Calculations with PBEsol in the unnamed plane-wave code gave the degree of spin polarisation near the Fermi level, formation energy and density of states near the Fermi level listed here for 12 crystals that contain nickel.

| crystal | structure | degree of spin polarisation (%) | formation energy (eV/atom) | DOS within 0.2 eV of the Fermi level (states/eV per atom) |
|---|---|---|---|---|
| Ni8PC | P4/mmm | 38.1 | 0.332 | 1.384 |
| NiAg | I4_1/amd | 56.2 | 0.273 | 1.216 |
| CoNi6Pd | R-3m | 68.6 | 0.133 | 1.552 |
| Co3Ni3Cu2 | P-4m2 | 74.2 | 0.104 | 1.302 |
| FeNiSb | half-Heusler | 79.0 | 0.052 | 1.869 |
| Ni2Rh7 | P-31m | 0.5 | 0.049 | 1.672 |
| FeCo4Ni4 | I4/mmm | 67.3 | −0.013 | 1.021 |
| Fe2CoNi4Pd | Pmmm | 56.8 | −0.039 | 0.682 |
| MnCoNiPt | Pmm2 | 13.6 | −0.055 | 1.129 |
| Mn2Ni3Pd3 | P4mm | 8.5 | −0.095 | 0.994 |
| MnZnNiRh | Pmmm | 47.4 | −0.189 | 0.473 |
| MnAl2Ni | P4/mmm | 42.5 | −0.453 | 0.571 |

Where the density of states near the Fermi level was higher, the formation energy was usually higher too. A counterexample was Ni2Rh7 compared with NiAg. Its density of states near the Fermi level of 1.672 states/eV per atom exceeded the 1.216 states/eV per atom of NiAg, but its formation energy of 0.049 eV/atom was lower than the 0.273 eV/atom of NiAg.

Calculations of this kind do not tell whether every crystal here can be made. Some of them exist only on paper.